# Calculated densities of states near the Fermi level of crystals that contain tantalum

Calculated densities of states near the Fermi level are given for 12 crystals that contain tantalum, using r2SCAN as implemented in GPAW 26.7.0. Geometry relaxation had been carried out with PBE+D3(BJ) before these calculations. Unlike the other columns, the mean atomic mass comes from the formula alone.

```
crystal             mean atomic mass (u)  DOS within 0.2 eV of the Fermi level (states/eV per atom)
TaWS4 (P-6m2)                       82.2                                                       0.37
TaAsI (P-6m2)                      127.6                                                       0.42
TaAsCl (P-6m2)                      97.1                                                       0.43
TaWSe2S2 (P3m1)                     97.8                                                       0.41
TaSe2 (C2/m)                       113.0                                                       0.39
TaWSe4 (P-6m2)                     113.4                                                       0.39
TaBiTe2Se2 (P3m1)                  133.8                                                       0.68
TaBi2SbCl2 (P-6m2)                 131.9                                                       0.42
TaBiSe4 (P-6m2)                    117.6                                                       0.70
TaReTeS3 (P3m1)                     98.5                                                       0.85
TaS2 (P6_3/mmc)                     81.7                                                       0.73
TaAsBr (P-6m2)                     111.9                                                       0.53
```

We see no systematic dependence of mean atomic mass on density of states near the Fermi level here. With 0.85 states/eV per atom, the density of states near the Fermi level of TaReTeS3 is the highest in the set. At the other end, TaWS4 has 0.37 states/eV per atom.